## Results for crystals that contain bismuth: mean nearest-neighbour distance, formation energy and density

Listed below are 10 crystals that contain bismuth together with their mean nearest-neighbour distance, formation energy and density. These values were obtained from PET-OMat-S calculations in UPET 0.3.1.

| crystal | structure | mean nearest-neighbour distance (Å) | formation energy (eV/atom) | density (g/cm³) |
|---|---|---|---|---|
| CuAuSnBi | Pmm2 | 2.71 | -0.01 | 10.6 |
| Ga2Au4Sn4BiSb | P-42m | 2.86 | -0.12 | 9.5 |
| InBi | Immm | 3.14 | 0.03 | 8.8 |
| MoBiN3 | P4mm | 1.98 | 0.10 | 7.8 |
| AgBiAsI | P3m1 | 2.93 | -0.12 | 7.2 |
| KBi2 | cubic Laves | 3.59 | -0.31 | 6.9 |
| BeBi3PS4 | P-43m | 2.43 | -0.19 | 5.9 |
| Al2BiAs | R3m | 2.57 | -0.12 | 5.0 |
| Li2NbBiSe6 | P4/m | 2.69 | -0.41 | 4.9 |
| Sr3BiP | P-6m2 | 3.07 | -0.77 | 3.8 |

The formation energy ranges from -0.77 eV/atom for Sr3BiP to 0.10 eV/atom for MoBiN3. A tendency is apparent: where the density is higher, the formation energy is usually higher as well. This does not hold for CuAuSnBi and MoBiN3. The density is 10.6 g/cm³ for CuAuSnBi and 7.8 g/cm³ for MoBiN3, whereas the formation energy is -0.01 eV/atom for CuAuSnBi and 0.10 eV/atom for MoBiN3, so that the formation energy of CuAuSnBi is lower.